Results for crystals of three elements: volume per atom and density

Calculations with MACE-MPA-0, carried out in MACE, gave the volume per atom and density of 13 crystals of three elements shown in the table. Unlike the other columns, the mean atomic mass was derived from the chemical formula rather than from the calculations.

| crystal | structure | volume per atom (Å³) | mean atomic mass (u) | density (g/cm³) |
|---|---|---|---|---|
| MgTi2O4 | Cmcm | 10.1 | 26 | 4.325 |
| Li4CdP2 | R-3m | 19.2 | 29 | 2.498 |
| Mg4SiGe | P4/mmm | 21.5 | 33 | 2.543 |
| CoNi2O4 | spinel | 10.2 | 34 | 5.562 |
| K2TeO3 | P-3 | 21.1 | 42 | 3.325 |
| NbAl6Mo | P-6m2 | 15.3 | 44 | 4.766 |
| Fe2PbO4 | Ama2 | 16.7 | 55 | 5.431 |
| La2CuO4 | Cmce | 14.0 | 58 | 6.882 |
| Pr2CuO4 | I4/mmm | 14.3 | 58 | 6.814 |
| Ge5Te2Se3 | R-3m | 24.3 | 86 | 5.845 |
| In2WB2 | Imm2 | 15.2 | 87 | 9.534 |
| TiTaMo10 | I4/mmm | 15.9 | 99 | 10.331 |
| TiPtPb | half-Heusler | 21.3 | 150 | 11.700 |

Crystals with a higher mean atomic mass generally had a higher density, although the trend was not strict. Compared with MgTi2O4, Mg4SiGe had a higher mean atomic mass (33 u against 26 u) but a lower density (2.543 g/cm³ against 4.325 g/cm³), contrary to the trend.

The volume per atom of Mg4SiGe is 21.5 Å³, against 10.1 Å³ for MgTi2O4. This larger volume makes Mg4SiGe the less dense crystal even though its atoms are heavier. Another exception concerned NbAl6Mo and CoNi2O4. The mean atomic mass of NbAl6Mo, 44 u, was higher than the 34 u of CoNi2O4, whereas its density, 4.766 g/cm³, was lower than the 5.562 g/cm³ found for CoNi2O4. Although the atoms of NbAl6Mo are heavier, it is the less dense of the two because they take up more room, with a volume per atom of 15.3 Å³ against 10.2 Å³ for CoNi2O4. A mean density of 8.785 g/cm³ was found for the 3 crystals that contain titanium, against 5.320 g/cm³ for the others.